### Point defects in crystals that contain tellurium: calculated maximum gap near the Fermi level and distance to the site's neighbours

For 9 point defects in crystals that contain tellurium, the maximum gap near the Fermi level and distance to the site's neighbours were calculated with PBE, using VASP 6.6.1, and are summarised in the table.

\begin{tabular}{lrrrr}
\hline
crystal & crystal structure & defect & max. gap near the Fermi level (eV) & mean distance to neighbours (Å) \\
\hline
Bi3SbTe6 & – & I-doped, sheet, cell of 20 atoms & 0.60 & 3.3817 \\
Cd5Te3Se2 & I-4m2 & 20\% Sb & 0.41 & 3.1098 \\
InTe & – & 12.5\% I, sheet & 1.12 & 3.0846 \\
Sb2TeSe2 & – & 25\% As, sheet & 0.68 & 3.0442 \\
PtTe2 & – & 8.33\% In, sheet & 0.66 & 2.9745 \\
Mg3Te2Se & P6\_3mc & In-doped, cell of 36 atoms & 1.55 & 2.9290 \\
Zn3TeSeS & P3m1 & I-doped, cell of 24 atoms & 0.27 & 2.8657 \\
Li3SbTe4 & P-43m & P-doped, cell of 32 atoms & 0.51 & 2.6086 \\
Cd2TeS & P-4m2 & P-doped, cell of 32 atoms & 0.45 & 2.5292 \\
\hline
\end{tabular}

For the crystals listed, the distance to the site's neighbours shows no clear dependence on the maximum gap near the Fermi level. For I-doped Bi3SbTe6, a distance to the site's neighbours of 3.3817 Å is obtained, the largest in the table. The smallest, 2.5292 Å, is obtained for P-doped Cd2TeS.